# Crystals of space group Cmce: mean nearest-neighbour distance and lattice parameter b

All 6 crystals of space group Cmce in the table were run with rVV10 in the unnamed code, and the columns give mean nearest-neighbour distance and lattice parameter b.

```
crystal,mean nearest-neighbour distance (Å),b (Å)
SnO,2.1834,5.32
LiF2,2.0261,4.05
CuO,1.9893,5.49
GeO,1.9716,4.87
Se2C,1.7168,5.70
CO2,1.1719,4.82
```

For CO2 the mean nearest-neighbour distance is 1.1719 Å, the smallest in the set, whereas SnO reaches 2.1834 Å, the largest. In this table, lattice parameter b and mean nearest-neighbour distance don't appear to be related in any clear way. Take GeO and CO2: almost equal in lattice parameter b, at 4.87 Å and 4.82 Å, but clearly apart in mean nearest-neighbour distance, at 1.9716 Å and 1.1719 Å.